### A comparison of net spin moments per atom in crystals of space group P4/mmm

For this report, 18 crystals of space group P4/mmm were studied. Their net spin moments per atom, as calculated with RPBE in SIESTA, are shown in the table. Before these calculations, the crystal structures were relaxed with PBEsol, which is another method. The mean atomic mass in the table is not a result of the calculations. It follows directly from the formula of each crystal.

```
crystal	net moment per atom (μB)	mean atomic mass (u)
Ca2NiCuO6	0.151	30
Ca2FeCuO4	0.419	33
Ca2CdNiO6	0.173	35
BaTi3O6	0.178	38
Sr2HfMnO6	0.300	50
ScInCo6N2	0.566	54
FeNi	1.638	57
Fe5Co4Ni	2.159	57
MnFe2Ni9	1.224	58
HfRuSn2O6	0.130	61
Mn2CdSi	1.163	63
V2FeRu	0.318	65
MnCrCoRh	1.757	67
Ba2FeHgO4	0.425	74
Ba2CoHgO4	0.242	75
FeNi2Pt	1.198	92
MnFePd6	1.093	94
FePt3	0.000	160
```

Comparing the net spin moment per atom with the mean atomic mass does not show a clear pattern in this table. If the table is split, the 8 crystals that contain oxygen give a mean net spin moment per atom of 0.252 μB, and the remaining crystals give 1.112 μB.